Computed density, net spin moment per atom and mean nearest-neighbour distance of crystals of space group Fmm2

The table below lists the density, net spin moment per atom and mean nearest-neighbour distance of 7 crystals of space group Fmm2. All values were calculated with PBEsol in VASP.

```
crystal	density (g/cm³)	net moment per atom (μB)	mean nearest-neighbour distance (Å)
La3Fe4Ir4B6	11.2	0.1	2.2215
Nb2CrWN4	10.0	0.2	2.1335
FeCoNi2B2	8.3	0.4	2.1051
FeCoPd2B2	9.4	0.6	2.2305
FeCoPt2B2	13.7	0.6	2.2412
Fe2CoNi2Pt3	14.4	1.2	2.5674
Fe4Co6NiPt	10.3	1.7	2.4507
```

Of the crystals listed, Fe4Co6NiPt has the largest net spin moment per atom, at 1.7 μB, and La3Fe4Ir4B6 has the smallest net spin moment per atom, at 0.1 μB. The mean nearest-neighbour distance and the net spin moment per atom tend to go together here. Where the mean nearest-neighbour distance is larger, the net spin moment per atom is mostly larger as well. Compare La3Fe4Ir4B6 with FeCoNi2B2: the mean nearest-neighbour distance of La3Fe4Ir4B6 is larger (2.2215 Å against 2.1051 Å), while its net spin moment per atom is smaller (0.1 μB against 0.4 μB). This runs against the tendency. For the 3 crystals that contain platinum, the mean net spin moment per atom comes to 1.2 μB. The remaining crystals give a mean of 0.3 μB.